# Calculated volume per atom, band gap on the k-point mesh and maximum atomic spin moment of crystals of space group Pnma

Calculations with PBE+U, performed in VASP 6.6.1, provide the volume per atom, band gap on the k-point mesh and maximum atomic spin moment of 9 crystals of space group Pnma, which are shown in the table. Zero stands for any gap under 0.1 eV. The column for mean atomic mass comes from the chemical formula alone and not from the calculations.

```
crystal  volume per atom (Å³)  mean atomic mass (u)  gap on the k-point mesh (eV)  max. spin moment of an atom (μB)
EuGaRh                  21.14                 108.2                           0.0                               6.7
EuLu2O4                 14.00                  80.8                           1.6                               6.7
GdMnO3                  12.06                  52.0                           0.5                               6.8
GdIrC2                  12.64                  93.4                           0.0                               6.9
Eu2YMn                  33.05                 111.9                           0.0                               6.8
NaNiNO4                 12.96                  22.8                           1.3                               1.8
BaYNiO4                 13.46                  49.8                           0.0                               1.4
EuBrCl                  27.92                  89.1                           3.1                               6.7
LiVSeO4                 11.90                  28.7                           1.6                               1.9
```

The values of maximum atomic spin moment span the interval between BaYNiO4, at 1.4 μB, and GdIrC2, at 6.9 μB. In general, the maximum atomic spin moment is larger where the mean atomic mass is higher, with some exceptions. A case that does not fit is that of EuGaRh and GdMnO3. The mean atomic mass is 108.2 u for EuGaRh and 52.0 u for GdMnO3, and the maximum atomic spin moment is 6.7 μB and 6.8 μB, so the crystal with the higher mean atomic mass here has the smaller maximum atomic spin moment. Averaged over the 5 crystals that contain oxygen, the maximum atomic spin moment is 3.7 μB. For the remaining crystals the mean is 6.8 μB.